For 6 point defects in crystals that contain gallium, we calculated the maximum atomic spin moment and maximum gap near the Fermi level with r2SCAN+rVV10, running VASP. Here is what came out. The crystal structures were relaxed beforehand with r2SCAN.

\begin{tabular}{lrrrr}
\hline
crystal & crystal structure & defect & max. spin moment of an atom (μB) & max. gap near the Fermi level (eV) \\
\hline
Al5Ga3As8 & Cm & As vacancy (site 6 of 6), cell of 31 atoms & 0.08 & 0.429 \\
Ga2CdO4 & spinel & Cd-on-Ga antisite, cell of 28 atoms & 0.12 & 1.554 \\
AlGaTe2 & – & 20\% Pb, sheet & 0.15 & 0.627 \\
AlGaB2N4 & Amm2 & N vacancy (next to 2 B), cell of 31 atoms & 0.17 & 1.987 \\
Ga2TeS2 & I4\_1md & 25\% As & 0.39 & 1.150 \\
Ga2O3 & R-3c & Ga vacancy, cell of 39 atoms & 0.55 & 2.699 \\
\hline
\end{tabular}

The maximum atomic spin moment is largest for the Ga vacancy in Ga2O3 and smallest for the As vacancy in Al5Ga3As8, with values of 0.55 μB and 0.08 μB. On the whole, the maximum atomic spin moment follows the maximum gap near the Fermi level upward, although some crystals may not fit the trend. The Cd-on-Ga antisite in Ga2CdO4 and AlGaTe2 with 20% Pb go against this. The maximum gap near the Fermi level of the Cd-on-Ga antisite in Ga2CdO4 is larger (1.554 eV versus 0.627 eV), but its maximum atomic spin moment, 0.12 μB, is smaller than the 0.15 μB of AlGaTe2 with 20% Pb. Averaged over the 3 crystals that contain aluminium, the maximum atomic spin moment is 0.13 μB. The other crystals average 0.35 μB.